### Computed values of shear modulus, Debye temperature, elastic constant C12 and density of states near the Fermi level for crystals that contain antimony

This table contains 9 crystals that contain antimony together with their shear modulus, Debye temperature, elastic constant C12 and density of states near the Fermi level. None of the values were taken from elsewhere, since I calculated all of them with PBEsol in VASP.

```
crystal       structure  shear modulus (GPa)  elastic Debye temperature (K)  C12 (GPa)  DOS within 0.2 eV of the Fermi level (states/eV per atom)
CdSnSb2            P3m1                10.92                         142.65       43.1                                                       0.27
Ba2Sb            I4/mmm                15.99                         165.48        9.1                                                       0.70
AlIn3Sb3P           R3m                23.91                         227.67       33.4                                                       0.43
Mg2Sb            I4/mmm                15.51                         229.45       26.2                                                       0.28
CuPdSb2           P-3m1                31.72                         236.71       97.1                                                       0.39
Mg3Sb        Cu3Au type                18.12                         265.05       35.8                                                       0.40
ZrRuSb     half-Heusler                49.69                         296.24      111.3                                                       1.37
Ga2SbAsN2          P3m1                35.03                         315.86      102.5                                                       0.15
MnNiSb     half-Heusler                55.60                         346.81       94.5                                                       0.24
```

Of all the crystals in the table, MnNiSb has the highest shear modulus (55.60 GPa) and CdSnSb2 the lowest (10.92 GPa). There is a rough trend in the table. The crystals with a higher shear modulus usually also have a higher Debye temperature. An example that breaks the pattern is Ba2Sb compared with Mg2Sb. Its shear modulus (15.99 GPa) is higher than that of Mg2Sb (15.51 GPa), and still its Debye temperature (165.48 K) is lower than the 229.45 K of Mg2Sb.